Calculation results for films with (101) faces, surface energy and mean nearest-neighbour distance

Calculations with PBE in VASP gave the surface energy and mean nearest-neighbour distance of 11 films with (101) faces. These values are collected in the table.

\begin{tabular}{lrrrr}
\hline
crystal & crystal structure & film & surface energy (J/m²) & mean nearest-neighbour distance (Å) \\
\hline
Ta2Si(101) & I4/mcm & 3.9 Å & 2.4 & 2.597 \\
Pt2Si(101) & I4/mmm & 9.9 Å & 1.2 & 2.419 \\
InTe(101) & I4/mcm & 11.1 Å & 0.3 & 2.905 \\
PtS(101) & P4\_2/mmc & 12.2 Å & 0.7 & 2.297 \\
Mg2Zn(101) & I4/mmm & 9.3 Å & 0.8 & 2.856 \\
NiRu(101) & P4/mmm & 8.5 Å & 2.0 & 2.499 \\
FeNi(101) & P4/mmm & 10.3 Å & 2.1 & 2.483 \\
BaNi2P2(101) & I4/mmm & 11.3 Å & 0.7 & 2.422 \\
Sc2Co(101) & I4/mcm & 6.3 Å & 1.3 & 2.511 \\
ZnIr2B2(101) & I4/mmm & 11.6 Å & 2.1 & 2.209 \\
Zr2Zn(101) & I4/mmm & 9.5 Å & 1.7 & 2.918 \\
\hline
\end{tabular}

Here the surface energy does not follow the mean nearest-neighbour distance in any clear pattern.